For 14 crystals that contain molybdenum, the mean nearest-neighbour distance, maximum zone-centre phonon frequency without LO shift and minimum optical phonon frequency were calculated with r2SCAN in the unnamed code, and the results are collected in the table.

| crystal | structure | mean nearest-neighbour distance (Å) | max. phonon at Γ, no LO shift (cm⁻¹) | min. optical phonon at Γ (cm⁻¹) |
|---|---|---|---|---|
| WMoO6 | P4cc | 1.81 | 1053.4 | -188.3 |
| CaMoO4 | I4_1/a | 1.89 | 894.8 | 113.3 |
| MoPbO4 | I4_1/a | 1.92 | 884.2 | 60.3 |
| Ta3MoC2 | P3m1 | 2.16 | 657.8 | 74.3 |
| MoP2 | Cmc2_1 | 2.27 | 535.6 | 216.7 |
| TiCo6Mo | P-6m2 | 2.44 | 315.6 | 147.2 |
| MoAs | P6_3/mmc | 2.55 | 308.9 | 101.0 |
| IrMo3 | Pm-3n | 2.56 | 270.1 | 86.2 |
| MoSi2 | Cmcm | 2.58 | 361.0 | 149.4 |
| ScVMo2 | P2/m | 2.67 | 296.6 | 114.2 |
| AgIrRuMo | P3m1 | 2.68 | 258.1 | 62.9 |
| Al5RhMo2 | P4/mmm | 2.70 | 375.5 | 99.8 |
| Ta2HgMo | Heusler | 2.85 | 196.8 | 118.9 |
| MoSn2 | I4/mmm | 2.89 | 219.1 | 149.9 |

The mean nearest-neighbour distance and the maximum zone-centre phonon frequency without LO shift broadly move in opposite directions: where the mean nearest-neighbour distance is larger, the maximum zone-centre phonon frequency without LO shift is mostly lower. The trend does not hold everywhere. Compared with IrMo3, Al5RhMo2 has a larger mean nearest-neighbour distance (2.70 Å against 2.56 Å), but its maximum zone-centre phonon frequency without LO shift is higher (375.5 cm⁻¹ against 270.1 cm⁻¹). Likewise, the maximum zone-centre phonon frequency without LO shift of MoSi2 is higher than that of MoAs (361.0 cm⁻¹ and 308.9 cm⁻¹), even though MoSi2 has a larger mean nearest-neighbour distance (2.58 Å and 2.55 Å). A negative entry in the phonon table should be read as an imaginary frequency. Such a frequency means that this form of the structure is not stable.